**Overview of density of states near the Fermi level and degree of spin polarisation near the Fermi level in crystals that contain cobalt**

Each row below is one of 10 crystals that contain cobalt, with its density of states near the Fermi level and degree of spin polarisation near the Fermi level as calculated by VASP using r2SCAN. The geometries going into these calculations come from a prior relaxation with PBEsol.

| crystal | structure | DOS within 0.2 eV of the Fermi level (states/eV per atom) | degree of spin polarisation (%) |
|---|---|---|---|
| CrCo2CuO4 | C2/m | 0.099 | 3.7 |
| CdCoIrSi | P4mm | 0.299 | 14.0 |
| CoAu3 | Cu3Au type | 0.378 | 15.9 |
| AlCoNiPt | Pmmm | 0.473 | 52.2 |
| Hf3Co3SiGe2 | P-6 | 0.475 | 16.5 |
| MnCoNiPd | Pmmm | 0.540 | 49.3 |
| Fe4CoNi3 | I4/mmm | 0.705 | 63.7 |
| Co2Ni3Ru3 | P-4m2 | 1.037 | 16.3 |
| CoIr | P3m1 | 1.058 | 24.0 |
| CoNiPd2 | P3m1 | 1.085 | 71.5 |

The degree of spin polarisation near the Fermi level spans from 3.7 % for CrCo2CuO4 up to 71.5 % for CoNiPd2. There is a general trend in the table for the degree of spin polarisation near the Fermi level to be higher where the density of states near the Fermi level is higher. An example that goes the other way: the density of states near the Fermi level of Co2Ni3Ru3 (1.037 states/eV per atom) is higher than that of AlCoNiPt (0.473 states/eV per atom), and still Co2Ni3Ru3 has a lower degree of spin polarisation near the Fermi level, 16.3 % compared with 52.2 %. For AlCoNiPt and Hf3Co3SiGe2 the density of states near the Fermi level is almost the same (0.473 states/eV per atom versus 0.475 states/eV per atom), yet the degree of spin polarisation near the Fermi level of AlCoNiPt is 52.2 % and that of Hf3Co3SiGe2 is 16.5 %.